We ran r2SCAN calculations in GPAW for 7 crystals of two elements. The table shows the resulting densities of states near the Fermi level. The geometries come from an earlier relaxation with r2SCAN+rVV10. The column for mean atomic mass comes from the formula alone.

```
crystal	mean atomic mass (u)	DOS within 0.2 eV of the Fermi level (states/eV per atom)
GeH4 (Cmcm)	15.33	0.126
SnS (NiAs type)	75.38	0.156
BS (wurtzite)	21.44	0.311
MgGe2 (rutile)	56.52	0.403
HS (rock salt)	16.53	0.446
HS (wurtzite)	16.53	0.452
HS (zinc blende)	16.53	0.494
```

HS (zinc blende) has the highest density of states near the Fermi level here (0.494 states/eV per atom). GeH4 has the lowest (0.126 states/eV per atom). Knowing the density of states near the Fermi level tells little about the mean atomic mass here.